**Outward shift of the neighbours, maximum gap near the Fermi level and maximum shift of a host atom across point defects in crystals that contain silicon**

The table below lists 8 point defects in crystals that contain silicon with their outward shift of the neighbours, maximum gap near the Fermi level and maximum shift of a host atom, all calculated with PBEsol in GPAW.

```
crystal     crystal structure                                                                        defect  mean outward shift of neighbours (Å)  max. gap near the Fermi level (eV)  max. shift of a host atom (Å)
SiGe                       Cm                             Ge-on-Si antisite (site 1 of 5), cell of 30 atoms                                  0.04                               0.431                           0.04
SiGe4                    C2/m                                           Ge-on-Si antisite, cell of 30 atoms                                  0.04                               0.301                           0.04
SiGe2                    C2/m  Ge-on-Si antisite, +0.5% biaxial strain in the (001) plane, cell of 36 atoms                                  0.04                               0.386                           0.04
Si5GeSn2                P-42m                                           Sn-on-Ge antisite, cell of 32 atoms                                  0.14                               0.313                           0.14
SiGe3Sn2N8                 Pm                             Si-on-Ge antisite (site 1 of 3), cell of 28 atoms                                 −0.10                               1.451                           0.19
SiC                       R3m     Si-on-C antisite, +2% biaxial strain in the (111) plane, cell of 54 atoms                                  0.25                               0.737                           0.27
Si7SnC8                    Cm                                    Si vacancy (site 5 of 7), cell of 31 atoms                                  0.27                               1.009                           0.33
Si7Ge                      Cm                                    Si vacancy (site 5 of 7), cell of 31 atoms                                  0.40                               0.518                           0.68
```

The Si-on-Ge antisite in SiGe3Sn2N8 has the largest maximum gap near the Fermi level of the table, 1.451 eV. At the other end is the Ge-on-Si antisite in SiGe4, with 0.301 eV. Crystals with a larger maximum gap near the Fermi level mostly have a larger maximum shift of a host atom as well, although this is a tendency rather than a strict rule. An exception appears with the Si-on-Ge antisite in SiGe3Sn2N8 and the Si vacancy in Si7Ge. The maximum shift of a host atom of the Si-on-Ge antisite in SiGe3Sn2N8 is smaller (0.19 Å, against 0.68 Å for the Si vacancy in Si7Ge), even though the Si-on-Ge antisite in SiGe3Sn2N8 has the larger maximum gap near the Fermi level (1.451 eV, against 0.518 eV). The mean maximum gap near the Fermi level is 0.924 eV among the 3 crystals that contain tin and 0.475 eV among the rest.